We calculate the elastic constant C44, transverse speed of sound and density of 14 crystals that contain barium with SevenNet-0 in SevenNet and collect the values in the table below.

| crystal | structure | C44 (GPa) | transverse speed of sound (km/s) | density (g/cm³) |
|---|---|---|---|---|
| BaReF6 | R-3m | 12.8 | 1.37 | 5.862 |
| BaSn2PbO6 | P4/mmm | 71.8 | 3.16 | 7.830 |
| BaSrPb2O6 | P4/mmm | 18.8 | 2.36 | 7.555 |
| Ba2Hf2SO5 | I4/mmm | 63.7 | 3.27 | 7.510 |
| Ba2TiPbO6 | P4mm | 62.2 | 2.99 | 6.888 |
| Ba2LiScO4 | P4/mmm | 23.1 | 2.91 | 4.568 |
| Ba2TiRuO6 | P4/mmm | 84.7 | 3.39 | 6.507 |
| Ba2TaAlO6 | P4/mmm | 111.0 | 3.64 | 7.263 |
| BaZrAl2O6 | P4/mmm | 97.9 | 4.06 | 5.772 |
| Ba2ZnB6O12 | R-3 | 10.6 | 2.48 | 3.917 |
| Ba2TaAlO6 | Fm-3m | 117.2 | 3.32 | 7.340 |
| Ba3HfO5 | I4/mcm | 26.1 | 2.02 | 6.367 |
| Ba2ZrPbO6 | P4/mmm | 63.6 | 3.15 | 6.988 |
| Ba4HfSn3O12 | Im-3m | 85.0 | 3.44 | 7.197 |

Ba2ZnB6O12 shows the lowest elastic constant C44, 10.6 GPa, and Ba2TaAlO6 (Fm-3m) the highest, 117.2 GPa. Crystals with a higher elastic constant C44 mostly have a higher transverse speed of sound as well. Ba2TaAlO6 (Fm-3m) breaks the pattern relative to BaZrAl2O6. Its elastic constant C44 is higher (117.2 GPa against 97.9 GPa), and still its transverse speed of sound is lower (3.32 km/s against 4.06 km/s).